**Computed values of change in volume per atom and maximum gap near the Fermi level for sulfur-doped crystals**

My calculations with PBE in GPAW gave the change in volume per atom and maximum gap near the Fermi level of the 15 sulfur-doped crystals shown in the table.

```
crystal     crystal structure                     defect  change in volume (%)  max. gap near the Fermi level (eV)
Na4AgCl5                 Immm  S-doped, cell of 30 atoms                 0.023                               2.369
NaBiCl2F2                P4mm  S-doped, cell of 24 atoms                 0.206                               1.890
TlI                 rock salt  S-doped, cell of 32 atoms                -3.865                               1.874
ScAl3N4                 Pm-3m  S-doped, cell of 32 atoms                 4.785                               1.839
TaNO                   P2_1/c  S-doped, cell of 24 atoms                 4.984                               1.691
AlAs                 wurtzite  S-doped, cell of 36 atoms                -0.220                               1.417
Al5AsP4                   R3m  S-doped, cell of 30 atoms                -0.273                               1.302
Al3SbAs2                I-4m2  S-doped, cell of 30 atoms                -2.610                               1.195
Si3Ge3N8                 Imm2  S-doped, cell of 28 atoms                 4.961                               0.968
Ge3N4                   I-43d  S-doped, cell of 28 atoms                 5.484                               0.851
GaAlAs2                   R3m  S-doped, cell of 28 atoms                 0.106                               0.710
Al3InAs3P                 R3m  S-doped, cell of 48 atoms                -0.048                               0.598
Ge2SnTe2Se               P3m1  S-doped, cell of 24 atoms                -1.890                               0.309
Zr2Fe2AsI                 R3m  S-doped, cell of 24 atoms                 0.038                               0.283
GaAgSe2                 I-42d  S-doped, cell of 32 atoms                -0.921                               0.238
```

For these crystals, knowing the change in volume per atom does not tell me much about the maximum gap near the Fermi level. Of all the crystals in the table, S-doped Na4AgCl5 has the largest maximum gap near the Fermi level (2.369 eV) and S-doped GaAgSe2 the smallest (0.238 eV).